The table below lists the band gaps of 6 crystals with the zinc-blende structure that contain carbon, as calculated with PBEsol in FLEUR. Structural relaxation had been carried out in advance with LDA, and the resulting geometries were used as given. The column for mean atomic mass requires no calculation, since it is determined by the formula.

| crystal | band gap (eV) | mean atomic mass (u) |
|---|---|---|
| WC | 0.00 | 98 |
| TaC | 0.00 | 96 |
| SnC | 0.89 | 65 |
| MoC | 0.00 | 54 |
| TiC | 0.32 | 30 |
| SiC | 1.23 | 20 |

Crystals with a larger band gap tend to have a lower mean atomic mass, although the relation is not strict. One departure from the trend concerns SnC and MoC. With a band gap of 0.89 eV, SnC lies above MoC at 0.00 eV, but its mean atomic mass, 65 u, is higher than that of MoC, 54 u.